Maximum zone-centre phonon frequency without LO shift and minimum optical phonon frequency for a set of crystals of space group R3m that contain sulfur

We calculated the maximum zone-centre phonon frequency without LO shift and minimum optical phonon frequency of 11 crystals of space group R3m that contain sulfur. The method was PET-OMat-S, and the program was UPET. The results fill the table below.

```
crystal      max. phonon at Γ, no LO shift (cm⁻¹)  min. optical phonon at Γ (cm⁻¹)
ZnBe3Se3S                                  553.30                              106
CrCuS2                                     395.30                               87
Mg4Cd4Se3S5                                362.81                               21
Mg5Hg3Se4S4                                355.12                               16
NaCrSeS                                    299.53                              123
Zn5Te4S                                    287.68                               28
Zn2Pb3Se2S3                                259.61                              -37
Cd2Pb3Se2S3                                224.72                              -44
Pb7Se3S4                                   217.38                               20
Sn4PbTe2S3                                 208.07                              -45
Hg2Pb3Se2S3                                204.82                             -114
```

In most cases, the crystal with the higher maximum zone-centre phonon frequency without LO shift also has the higher minimum optical phonon frequency. Not every crystal fits. CrCuS2 has a higher maximum zone-centre phonon frequency without LO shift than NaCrSeS, 395.30 cm⁻¹ against 299.53 cm⁻¹. Yet its minimum optical phonon frequency is lower, 87 cm⁻¹ against 123 cm⁻¹. Split the table in two. The 5 crystals that contain lead average -44 cm⁻¹ in minimum optical phonon frequency, the rest 64 cm⁻¹. The series Zn2Pb3Se2S3 -37 cm⁻¹, Cd2Pb3Se2S3 -44 cm⁻¹, Hg2Pb3Se2S3 -114 cm⁻¹ swaps one element for the next one down its group. The minimum optical phonon frequency decreases at each step. Look for negative numbers among the phonon frequencies. Each one stands for an imaginary frequency. Its presence means this form of the crystal is not stable.